# Calculated bulk modulus, shear modulus and band gap of crystals that contain gallium

For 7 crystals that contain gallium, the bulk modulus, shear modulus and band gap given below were obtained from RPBE calculations carried out in GPAW 26.7.0.

| crystal | structure | bulk modulus (GPa) | shear modulus (GPa) | band gap (eV) |
|---|---|---|---|---|
| GaP | rock salt | 86 | 29.9 | 0.00 |
| ScGa | CsCl type | 70 | 30.1 | 0.00 |
| GaP | Pa-3 | 68 | 50.0 | 0.19 |
| GaP | R-3m | 65 | 46.4 | 0.89 |
| Al2GaAs3 | P3m1 | 62 | 39.2 | 0.90 |
| GaAlAs2 | P-4m2 | 60 | 39.0 | 0.79 |
| GaAlSb2 | P-4m2 | 44 | 28.6 | 0.32 |

A higher bulk modulus is, for most entries, accompanied by a smaller band gap. One exception concerns GaP (R-3m) and GaAlSb2. The bulk modulus is higher for GaP (R-3m) (65 GPa) than for GaAlSb2 (44 GPa), whereas the band gap is larger for GaP (R-3m) (0.89 eV) than for GaAlSb2 (0.32 eV). Separating the 3 crystals that contain aluminium from the others gives mean band gaps of 0.67 eV and 0.27 eV, respectively.